# Calculated mean nearest-neighbour distance and electron affinity of sheets that contain iodine

Here we look at 12 sheets that contain iodine. For each of them the table gives the mean nearest-neighbour distance and electron affinity, calculated with LDA in SIESTA.

```
crystal                            form  mean nearest-neighbour distance (Å)  electron affinity (eV)
KI                         single layer                                3.373                     1.3
RbI                        single layer                                3.520                     1.3
CuI                        single layer                                2.585                     2.1
MgIBr                      single layer                                2.750                     2.4
InI                        single layer                                3.161                     2.9
MgI2                       single layer                                2.900                     2.9
YIO                            2 layers                                2.577                     3.0
PbI2     turned 180°, I over a deeper I                                3.192                     3.7
CdI2        parallel, I over a deeper I                                2.955                     4.0
HfIN                       single layer                                2.416                     4.3
ZrIN                           2 layers                                2.393                     4.7
LiIO4                      single layer                                1.854                     6.5
```

- Crystals with a larger electron affinity tend to have a smaller mean nearest-neighbour distance.
- An exception is PbI2. Its electron affinity (3.7 eV) is larger than that of CuI (2.1 eV), while its mean nearest-neighbour distance (3.192 Å) is larger than that of CuI (2.585 Å).
- Among the crystals in the table, RbI has the largest mean nearest-neighbour distance (3.520 Å), and LiIO4 has the smallest mean nearest-neighbour distance (1.854 Å).